The table below gives the density of states near the Fermi level, degree of spin polarisation near the Fermi level and net spin moment per atom of 9 crystals that contain cobalt. All values come from revTPSS calculations carried out in VASP 6.6.1. A relaxation with PBEsol precedes these calculations and fixes the crystal structures.

| crystal | structure | DOS within 0.2 eV of the Fermi level (states/eV per atom) | degree of spin polarisation (%) | net moment per atom (μB) |
|---|---|---|---|---|
| CoRu3 | Imm2 | 0.99 | 1.76 | 0.19 |
| Hf2CoNiSi2 | R3m | 1.05 | 34.32 | 0.15 |
| Co2Cu3 | R-3m | 0.48 | 36.35 | 0.65 |
| Fe2CoNi2 | I4mm | 0.85 | 53.03 | 1.60 |
| InCo3BiS2 | R-3m | 0.34 | 59.88 | 0.14 |
| Co2NiPd2 | R3m | 1.11 | 61.78 | 0.93 |
| Co2NiCu | Cmmm | 0.98 | 67.78 | 0.99 |
| CoNi | P4/nmm | 1.18 | 75.30 | 1.15 |
| Mn5Co4Pt | P4/mmm | 0.66 | 82.89 | 2.11 |

- For the density of states near the Fermi level, CoNi marks the upper end of the table at 1.18 states/eV per atom, and InCo3BiS2 marks the lower end at 0.34 states/eV per atom.
- The density of states near the Fermi level does not follow the net spin moment per atom in any evident way here.
- Averaged over the 5 crystals that contain nickel, the density of states near the Fermi level is 1.03 states/eV per atom. For the rest of the table it is 0.62 states/eV per atom.